### Summary of band gap and mean nearest-neighbour distance for films with (110) faces

The band gap and mean nearest-neighbour distance of 7 films with (110) faces were calculated with CP2K at the LDA level and are collected in the table.

| crystal | crystal structure | film | band gap (eV) | mean nearest-neighbour distance (Å) |
|---|---|---|---|---|
| YAl(110) | CsCl type | 12.6 Å | 0.00 | 3.041 |
| BP(110) | zinc blende | 4.8 Å | 0.00 | 1.909 |
| YMg(110) | CsCl type | 13.4 Å | 0.00 | 3.193 |
| AlCo(110) | CsCl type | 8.0 Å | 0.00 | 2.381 |
| InN(110) | zinc blende | 5.4 Å | 0.57 | 2.079 |
| MgO(110) | rock salt | 8.8 Å | 1.84 | 2.034 |
| AlN(110) | zinc blende | 9.3 Å | 2.84 | 1.827 |

Crystals with a larger band gap tend to have a smaller mean nearest-neighbour distance. The tendency does not hold for InN(110) against BP(110): the band gap is larger for InN(110) (0.57 eV against 0.00 eV), whereas its mean nearest-neighbour distance is larger (2.079 Å against 1.909 Å). The largest mean nearest-neighbour distance belongs to YMg(110) (3.193 Å), the smallest mean nearest-neighbour distance to AlN(110) (1.827 Å).